# Lattice parameter a and Fermi velocity for a set of crystals of space group P3m1 that contain carbon

This section reports lattice parameter a and Fermi velocity of 10 crystals of space group P3m1 that contain carbon, computed with LDA in GPAW.

| crystal | a (Å) | mean Fermi velocity (×10⁵ m/s) |
|---|---|---|
| AlWMoC | 2.87 | 3.544 |
| TaSiC2 | 3.17 | 3.219 |
| Ge3C | 3.58 | 4.765 |
| MoSiC2 | 3.07 | 3.553 |
| VWMoC | 2.78 | 2.761 |
| GePbSeC | 3.20 | 8.164 |
| GePbCS | 3.19 | 5.619 |
| GePbTeC | 3.26 | 12.528 |
| WMoGeC | 2.97 | 4.621 |
| NbMoSiC | 2.96 | 2.765 |

A higher Fermi velocity mostly goes with a larger lattice parameter a in this set. GePbSeC and Ge3C do not follow this tendency. GePbSeC has the higher Fermi velocity (8.164 ×10⁵ m/s against 4.765 ×10⁵ m/s), but its lattice parameter a (3.20 Å) is smaller than that of Ge3C (3.58 Å). For the 5 crystals in the table that contain molybdenum, the lattice parameter a averages 2.93 Å. The remaining crystals average 3.28 Å. Ge3C has the largest lattice parameter a in this set (3.58 Å). The smallest value is that of VWMoC (2.78 Å).